All values of shear modulus, transverse speed of sound and band gap in this table come from PBEsol calculations performed with the unnamed plane-wave code on 11 crystals that contain phosphorus.

| crystal | shear modulus (GPa) | transverse speed of sound (km/s) | band gap (eV) |
|---|---|---|---|
| Ga3InP4 (Cm) | 45 | 3.2 | 1.00 |
| PNO (I2_12_12_1) | 53 | 4.4 | 5.09 |
| HfMoPC (P3m1) | 125 | 3.6 | 0.00 |
| Ga5As2P3 (Imm2) | 49 | 3.2 | 1.13 |
| Li2AuP (P6_3/mmc) | 32 | 2.2 | 0.00 |
| Al3GaIn2P6 (Cm) | 41 | 3.4 | 1.34 |
| AlGaPN (Pmm2) | 64 | 4.1 | 0.00 |
| Ca6Ag6SbAsP4 (P-6) | 43 | 2.8 | 0.00 |
| Al2GaAsP2 (Cm) | 45 | 3.6 | 1.33 |
| In5Sb2P3 (Imm2) | 26 | 2.2 | 0.00 |
| Al3GaP4 (Pm) | 46 | 4.0 | 1.53 |

- The lowest shear modulus is found for In5Sb2P3 (26 GPa), the highest shear modulus for HfMoPC (125 GPa).
- Crystals with a higher shear modulus tend to have a higher transverse speed of sound as well.
- An exception is Ga5As2P3: its shear modulus (49 GPa) is higher than that of Al2GaAsP2 (45 GPa), yet its transverse speed of sound, 3.2 km/s, is lower than that of Al2GaAsP2 (3.6 km/s).

Compared with measurement, band gaps from PBEsol are usually too small.